## The band gap, mean nearest-neighbour distance and maximum atomic spin moment of crystals of space group I-42m from calculation

For 8 crystals of space group I-42m, the table gives the band gap, mean nearest-neighbour distance and maximum atomic spin moment as calculated with PBEsol in VASP 6.6.1. Unlike the other columns, the mean atomic mass follows directly from the formula.

| crystal | band gap (eV) | mean nearest-neighbour distance (Å) | max. spin moment of an atom (μB) | mean atomic mass (u) |
|---|---|---|---|---|
| MnAg2GeSe4 | 0.00 | 2.5598 | 4.148 | 82 |
| Mn2GaAgSe4 | 0.00 | 2.4667 | 4.244 | 75 |
| CoCu2GeSe4 | 0.00 | 2.3456 | 1.757 | 72 |
| MnCu2PtS4 | 0.00 | 2.1923 | 2.021 | 63 |
| Na4ZnCdFe2As4 | 0.00 | 2.6778 | 2.754 | 57 |
| CaRu2PbO6 | 0.00 | 2.0684 | 0.837 | 55 |
| LaTiAl2O6 | 0.00 | 1.9687 | 0.837 | 34 |
| Li2FeSiO4 | 0.16 | 1.7693 | 3.446 | 20 |

In general, the mean nearest-neighbour distance is larger for crystals whose mean atomic mass is higher. Mn2GaAgSe4 runs against this tendency: its mean atomic mass is higher than that of Na4ZnCdFe2As4 (75 u vs. 57 u), but its mean nearest-neighbour distance is smaller (2.4667 Å vs. 2.6778 Å). In the table, the largest mean nearest-neighbour distance belongs to Na4ZnCdFe2As4 (2.6778 Å) and the smallest mean nearest-neighbour distance to Li2FeSiO4 (1.7693 Å).